The mean nearest-neighbour distance and work function shown here for 12 films with (100) faces that contain silicon were obtained by calculation, with PBEsol as the method and VASP 6.6.1 as the program.

```
crystal         crystal structure                     film  mean nearest-neighbour distance (Å)  work function (eV)
CaSi(100)                    Cmcm                    6.7 Å                                2.713                 3.5
SiC(100)                     Pmma                    4.5 Å                                1.745                 5.0
CePt2Si2(100)              P4/nmm                    8.4 Å                                2.521                 4.1
NbCoNiSi2(100)              I-4m2                    7.1 Å                                2.285                 4.7
PtIrSiGe(100)              Pmn2_1                    5.4 Å                                2.384                 4.8
BaCa2Si3(100)                   –   7 Å, Ca at the surface                                2.787                 3.5
TiSi(100)                    Cmmm                    7.2 Å                                2.615                 3.9
PdSi(100)                    Pnma                    5.5 Å                                2.393                 5.0
NiPtSi2(100)               Pmn2_1                    5.2 Å                                2.288                 4.8
ZrTi2Si3(100)                   –  11 Å, Zr at the surface                                2.647                 3.5
Pt2Si(100)                 I4/mmm                    5.9 Å                                2.417                 5.1
NbWSi2Ge2(100)                  –  12 Å, Ge at the surface                                2.600                 4.3
```

Of all the crystals listed, BaCa2Si3(100) has the largest mean nearest-neighbour distance (2.787 Å) and SiC(100) the smallest (1.745 Å). As a rule, though not a strict one, the crystals with a larger mean nearest-neighbour distance are those with a smaller work function. Pt2Si(100) does not fit this tendency: its mean nearest-neighbour distance is larger than that of NbCoNiSi2(100) (2.417 Å against 2.285 Å), yet its work function is larger (5.1 eV against 4.7 eV).